**Calculated heat capacity at 300 K, Grüneisen parameter and density for crystals of space group R-3m**

The values in the following table, the heat capacity at 300 K, Grüneisen parameter and density of 8 crystals of space group R-3m, were obtained from PBEsol calculations in VASP.

```json
[
  {"crystal": "TaAl2B6", "isobaric heat capacity at 300 K (J/(K·mol of atoms))": 16.17, "Grüneisen parameter at 300 K": 1.765, "density (g/cm³)": 6.356},
  {"crystal": "Al4C3", "isobaric heat capacity at 300 K (J/(K·mol of atoms))": 16.72, "Grüneisen parameter at 300 K": 1.191, "density (g/cm³)": 2.973},
  {"crystal": "YOF", "isobaric heat capacity at 300 K (J/(K·mol of atoms))": 21.06, "Grüneisen parameter at 300 K": 1.882, "density (g/cm³)": 5.322},
  {"crystal": "Li", "isobaric heat capacity at 300 K (J/(K·mol of atoms))": 23.45, "Grüneisen parameter at 300 K": 0.767, "density (g/cm³)": 0.574},
  {"crystal": "LiYS2", "isobaric heat capacity at 300 K (J/(K·mol of atoms))": 23.63, "Grüneisen parameter at 300 K": 1.649, "density (g/cm³)": 3.389},
  {"crystal": "SrSn2As2", "isobaric heat capacity at 300 K (J/(K·mol of atoms))": 24.58, "Grüneisen parameter at 300 K": 1.228, "density (g/cm³)": 5.814},
  {"crystal": "Ba2BrN", "isobaric heat capacity at 300 K (J/(K·mol of atoms))": 24.61, "Grüneisen parameter at 300 K": 1.527, "density (g/cm³)": 5.323},
  {"crystal": "PbSnS2", "isobaric heat capacity at 300 K (J/(K·mol of atoms))": 25.20, "Grüneisen parameter at 300 K": 2.315, "density (g/cm³)": 6.563}
]
```

At 6.563 g/cm³, the density of PbSnS2 is the highest in the table. At the other end stands Li, whose density of 0.574 g/cm³ is the lowest. The density and the Grüneisen parameter largely go together: a higher density usually comes with a larger Grüneisen parameter. SrSn2As2 and YOF provide a counterexample. The density of SrSn2As2 is higher (5.814 g/cm³ against 5.322 g/cm³), but the Grüneisen parameter of SrSn2As2 is smaller (1.228 against 1.882).